Here we compare 8 indium-doped crystals by their distance to the site's neighbours and substitution energy. All values come from calculations with r2SCAN in the unnamed code.

| crystal | crystal structure | defect | mean distance to neighbours (Å) | substitution energy (eV) |
|---|---|---|---|---|
| PdSe2 | Pa-3 | In-doped, cell of 24 atoms | 2.7988 | −0.07 |
| CaNiGe | P4/nmm | In-doped, cell of 24 atoms | 2.6454 | 0.67 |
| Si5Sn | P-3m1 | In-doped, cell of 36 atoms | 2.6428 | 0.75 |
| SiGe3 | P2/m | In-doped, cell of 32 atoms | 2.5653 | 0.79 |
| CdBr2 | – | In-doped, sheet, cell of 36 atoms | 2.9113 | 1.06 |
| Cu2ZnSnS4 | Pmn2_1 | In-doped, cell of 32 atoms | 2.4703 | 1.26 |
| ZnCu2SiSe4 | Pmn2_1 | In-doped, cell of 32 atoms | 2.7535 | 1.37 |
| WSi2 | P6_222 | In-doped, cell of 27 atoms | 2.7105 | 1.99 |

The data give no clear link between the distance to the site's neighbours and the substitution energy. Of all entries, In-doped CdBr2 has the largest distance to the site's neighbours, at 2.9113 Å, and In-doped Cu2ZnSnS4 the smallest distance to the site's neighbours, at 2.4703 Å.

Neutral defects are considered throughout, and the energies use the pure elements as the reservoir for exchanged atoms.